**Table: lattice parameter b, lattice parameter c and Debye temperature of crystals of space group I2_12_12_1 that contain phosphorus**

For 7 crystals of space group I2_12_12_1 that contain phosphorus, the lattice parameter b, lattice parameter c and Debye temperature were calculated with PBEsol using GPAW 26.7.0. The results are tabulated below.

```
crystal  b (Å)    c (Å)  elastic Debye temperature (K)
BeGeAsP  5.289  10.6243                          463.4
ZnSiAsP  5.491  10.7006                          420.6
ZnGeAsP  5.561  10.9749                          366.5
MgGeAsP  5.915  10.8264                          321.0
ZnSnAsP  5.738  11.5173                          308.9
MgSnAsP  6.027  11.6747                          274.2
CdSnAsP  6.014  11.7910                          251.9
```

The Debye temperature ranged from 251.9 K for CdSnAsP up to 463.4 K for BeGeAsP. Crystals with a higher Debye temperature mostly had a smaller lattice parameter c.

One case ran the other way: ZnGeAsP, with the higher Debye temperature (366.5 K against 321.0 K for MgGeAsP), had a lattice parameter c of 10.9749 Å, larger than the 10.8264 Å of MgGeAsP. Down the group, step by step, the Debye temperature went down without exception: ZnSiAsP 420.6 K, ZnGeAsP 366.5 K, ZnSnAsP 308.9 K.